Listed: minimum direct gaps of 9 crystals of space group C2/m, computed with LDA in GPAW. The geometries used here come from an earlier relaxation with r2SCAN. No calculation was needed for the mean atomic mass, which follows directly from the formula.

\begin{tabular}{lrr}
\hline
crystal & mean atomic mass (u) & minimum direct gap (eV) \\
\hline
ZrHfSn2S8 & 63.6 & 0.24 \\
Pb10SeS9 & 122.0 & 0.25 \\
GaInS3 & 56.1 & 0.46 \\
Li2ScSbS4 & 38.6 & 1.34 \\
Li2ScBiS4 & 49.5 & 1.71 \\
Li2ScAsS4 & 32.7 & 1.78 \\
TiGe3O8 & 32.8 & 1.80 \\
HfGe3O8 & 43.7 & 1.94 \\
NaTi2BiO6 & 42.4 & 2.80 \\
\hline
\end{tabular}

A higher mean atomic mass mostly goes with a smaller minimum direct gap here. The trend is not followed by NaTi2BiO6 and Li2ScAsS4. The mean atomic mass of NaTi2BiO6 is higher (42.4 u, against 32.7 u for Li2ScAsS4), while the minimum direct gap of NaTi2BiO6, at 2.80 eV, is larger than the 1.78 eV of Li2ScAsS4. A further exception is found for HfGe3O8 and Li2ScSbS4: HfGe3O8 has the higher mean atomic mass (43.7 u against 38.6 u), yet its minimum direct gap is larger than that of Li2ScSbS4 (1.94 eV against 1.34 eV). Of all entries, NaTi2BiO6 has the largest minimum direct gap (2.80 eV) and ZrHfSn2S8 the smallest (0.24 eV).